### A table of band gap and formation energy for crystals that contain magnesium

The table below lists the band gap and formation energy of 15 crystals that contain magnesium. All values were calculated with PBEsol in the unnamed code.

| crystal | structure | band gap (eV) | formation energy (eV/atom) |
|---|---|---|---|
| MgHfO3 | R3c | 5.1 | −3.21 |
| CaMgSi2O6 | C2/c | 5.1 | −3.01 |
| Mg4Al3InP4O20 | P1 | 4.2 | −2.62 |
| LiMg2InS4 | I-42m | 2.7 | −1.19 |
| CaMg2ZnCd2S6 | Cm | 2.1 | −1.12 |
| MgIn2O4 | spinel | 1.9 | −1.93 |
| MgZnTe2 | I-42d | 1.8 | −0.60 |
| Mg2AlAgSe4 | I-42m | 1.7 | −0.90 |
| Mg2Cd2HgSe5 | C2 | 0.9 | −0.75 |
| CaMgBiF | P4/nmm | 0.6 | −1.76 |
| MgInAgSe3 | Cm | 0.2 | −0.63 |
| MgZn3In6Cd6 | P1 | 0.0 | 0.05 |
| LiMg14Ti | Amm2 | 0.0 | 0.05 |
| Mg2CdWTe6 | Pmmn | 0.0 | −0.08 |
| MgMoF6 | R-3 | 0.0 | −2.83 |

- The 4 crystals that contain oxygen have a mean formation energy of −2.69 eV/atom, while the rest have a mean of −0.89 eV/atom.
- In this table, a higher formation energy mostly comes with a smaller band gap. We should read this as a tendency, since not every pair of crystals follows it.
- MgZnTe2 does not follow this pattern. Its formation energy of −0.60 eV/atom is higher than the −2.83 eV/atom of MgMoF6, yet its band gap, 1.8 eV, is larger than that of MgMoF6 (0.0 eV).

Keep in mind that PBEsol usually gives band gaps that are smaller than measured band gaps. It is worth keeping in mind that these calculations do not show whether every crystal here can be made. Some are known only on paper.